A table of surface energy and mean nearest-neighbour distance for films with (110) faces

Using PET-MAD-S 1.6+D3(BJ) in UPET, we calculated the surface energy and mean nearest-neighbour distance of 7 films with (110) faces, and the results are listed below.

| crystal | crystal structure | film | surface energy (J/m²) | mean nearest-neighbour distance (Å) |
|---|---|---|---|---|
| NaBr(110) | rock salt | 12.5 Å | 0.43 | 2.889 |
| InAgSe2(110) | I-42d | 10.9 Å | 0.46 | 2.569 |
| NbAs(110) | I4_1md | 6.1 Å | 2.34 | 2.551 |
| TaP(110) | I4_1md | 7.0 Å | 2.75 | 2.445 |
| GaAgSe2(110) | I-42d | 8.6 Å | 0.49 | 2.422 |
| InCuSe2(110) | I-42d | 6.2 Å | 0.55 | 2.407 |
| SrB6(110) | Pm-3m | 11.8 Å | 3.50 | 1.861 |

At the top end of the surface energy range sits SrB6(110) with 3.50 J/m², and at the bottom end sits NaBr(110) with 0.43 J/m². There is a general tendency for the surface energy to be lower in crystals whose mean nearest-neighbour distance is larger. Exceptions exist. For NbAs(110), the mean nearest-neighbour distance is 2.551 Å and the surface energy 2.34 J/m², for GaAgSe2(110) they are 2.422 Å and 0.49 J/m², so the mean nearest-neighbour distance of NbAs(110) is larger while its surface energy is higher. Of the crystals listed, 3 contain selenium. Their mean surface energy is 0.50 J/m², while the others have a mean of 2.25 J/m². TaP(110) and InCuSe2(110) have nearly the same mean nearest-neighbour distance (2.445 Å and 2.407 Å), but their surface energy differs clearly: 2.75 J/m² against 0.55 J/m².